## Results for point defects in crystals that contain carbon: distance to the site's neighbours and change in volume per atom

We calculate distance to the site's neighbours and change in volume per atom for 15 point defects in crystals that contain carbon with rev-vdW-DF2, running VASP, and list the results below.

```
crystal     crystal structure                      defect  mean distance to neighbours (Å)  change in volume (%)
C                    P6_3/mmc                    3.57% Co                            1.676                 4.616
SiC                     P-6m2  Ga-doped, cell of 36 atoms                            1.891                 0.346
PtSiSnC                   R3m                    12.5% As                            1.963                -2.048
B2TeC                     R3m                      25% As                            2.034                -3.058
GeSiC2                   Amm2  Bi-doped, cell of 32 atoms                            2.059                -0.808
H6C6Br3N               P2_1/m   I-doped, cell of 32 atoms                            2.117                 2.054
NbV2C3                  P-3m1                       25% W                            2.168                 2.710
Tl2HgC2                 P-3m1                      25% Au                            2.192                -0.779
GeSn6C5                  P3m1                       20% N                            2.219                 1.659
TiNb2C3                 P-3m1                     16.7% N                            2.232                -0.726
CdCN2                    R-3m                      25% Ga                            2.269                -3.670
GeSn3C2                  P3m1                     8.33% B                            2.286                 0.297
Si2GeSnC2                P3m1                      25% Ga                            2.304                -0.475
Si3Ge5Sn3C               P3m1                    6.67% Al                            2.501                 0.357
GeSnPbC                   R3m                    14.3% Ga                            2.629                -0.324
```

The change in volume per atom is largest for C with 3.57% Co (4.616 %) and smallest for CdCN2 with 25% Ga (-3.670 %). The distance to the site's neighbours does not follow the change in volume per atom in any clear way here.